For 12 silicon-doped crystals, the change in volume per atom and substitution energy were calculated with SevenNet-l3i5+D3(BJ) using SevenNet, and the results are collected below.

| crystal | crystal structure | defect | change in volume (%) | substitution energy (eV) |
|---|---|---|---|---|
| BP | I-4m2 | Si-doped, +1.6% biaxial strain in the (001) plane, cell of 32 atoms | 0.30 | 1.0 |
| Ga4Te2SeS | P3m1 | Si-doped, cell of 32 atoms | -1.04 | 0.5 |
| AlInO3 | P6_3/mmc | Si-doped, cell of 30 atoms | -0.60 | 2.0 |
| GaP | zinc blende | Si-doped, cell of 32 atoms | 0.63 | 1.2 |
| GaSe | P-6m2 | Si-doped, cell of 32 atoms | -0.90 | 0.6 |
| AlIn2N3 | P3m1 | Si-doped, cell of 24 atoms | -0.62 | 0.8 |
| GaInAsP | R3m | Si-doped, cell of 32 atoms | -0.04 | 1.2 |
| Ge | P6_3/mmc | Si-doped, cell of 36 atoms | -0.42 | 0.0 |
| InS | P6_3/mmc | Si-doped, cell of 32 atoms | -1.75 | 0.4 |
| SrTiO3 | cubic perovskite | Si-doped, cell of 40 atoms | 3.25 | 9.8 |
| Ga3InAs4 | R3m | Si-doped, cell of 48 atoms | -0.02 | 1.2 |
| Al3Ga2InP6 | Cm | Si-doped, cell of 36 atoms | -0.63 | 0.2 |

A higher substitution energy tends to come with a larger change in volume per atom in this table. Si-doped AlInO3 and Si-doped BP go against this: Si-doped AlInO3 has a substitution energy of 2.0 eV and Si-doped BP one of 1.0 eV, but the change in volume per atom is -0.60 % for Si-doped AlInO3 and 0.30 % for Si-doped BP, so that of Si-doped AlInO3 is smaller. Likewise, Si-doped GaSe does not follow the pattern relative to Si-doped Ge. Its substitution energy is higher (0.6 eV, compared with 0.0 eV for Si-doped Ge), and yet its change in volume per atom of -0.90 % is smaller than the value of -0.42 % for Si-doped Ge. Looking at the change in volume per atom, Si-doped InS is at the low end of the table with -1.75 % and Si-doped SrTiO3 at the high end with 3.25 %.